## Computed density, formation energy and volume per atom across crystals of three elements

For 7 crystals of three elements, I calculated density, formation energy and volume per atom with rev-vdW-DF2 in VASP 6.6.1, and the table collects them. Mean atomic masses are taken from the formulas rather than calculated.

| crystal | structure | mean atomic mass (u) | density (g/cm³) | formation energy (eV/atom) | volume per atom (Å³) |
|---|---|---|---|---|---|
| LiPO2 | P4mm | 17.5 | 2.62 | −1.4928 | 11.076 |
| Si8GeC7 | P3m1 | 23.8 | 3.30 | −0.1261 | 11.987 |
| InB2P3 | Fmm2 | 38.2 | 3.39 | 0.1992 | 18.730 |
| NbW3Se8 | Pm | 106.3 | 8.37 | −0.5346 | 21.089 |
| NbWSe4 | C2/m | 98.8 | 7.74 | −0.7046 | 21.199 |
| Zr2TiSe6 | P-3m1 | 78.2 | 5.45 | −1.2777 | 23.833 |
| Sn2TeSe | C2/m | 111.0 | 6.28 | −0.3665 | 29.334 |

Crystals with a larger volume per atom mostly have a higher mean atomic mass as well, though not in every case. Compare Zr2TiSe6 with NbW3Se8: Zr2TiSe6 has the larger volume per atom, 23.833 Å³ against 21.089 Å³, while its mean atomic mass of 78.2 u is lower than the 106.3 u of NbW3Se8. Sn2TeSe has the largest volume per atom here (29.334 Å³), and LiPO2 the smallest (11.076 Å³).